Band gap on the k-point mesh and net spin moment per atom for a set of crystals that contain calcium

This table gives calculated band gap on the k-point mesh and net spin moment per atom for 9 crystals that contain calcium. The method is r2SCAN, and the calculations were done in VASP. Relaxation of the structures was done earlier, using PBE+U. Gaps under 0.1 eV are given as zero.

| crystal | structure | gap on the k-point mesh (eV) | net moment per atom (μB) |
|---|---|---|---|
| CaMn2As2O8 | R-3 | 2.5 | 0.00 |
| Ca4NiMoO8 | Cmmm | 1.2 | 0.00 |
| Cs2CaV4O12 | P4/mmm | 2.7 | 0.00 |
| CaVAlO5 | P3_121 | 2.8 | 0.00 |
| Ca4VBi5O13 | Pm | 0.7 | 0.09 |
| Ca4ZrMn3O12 | Amm2 | 0.0 | 0.15 |
| Ca6Mn3FeO12 | R32 | 0.8 | 0.23 |
| CaCr2P2O10 | Fddd | 0.0 | 0.27 |
| Ca2MnReO6 | P2_1/c | 0.0 | 0.40 |

Where the band gap on the k-point mesh is larger, the net spin moment per atom is mostly smaller. Not every crystal fits. Ca6Mn3FeO12 has the larger band gap on the k-point mesh (0.8 eV, against 0.7 eV for Ca4VBi5O13) but the larger net spin moment per atom (0.23 μB, against 0.09 μB). The 3 crystals that contain vanadium have a mean net spin moment per atom of 0.03 μB. For the others, the mean is 0.18 μB.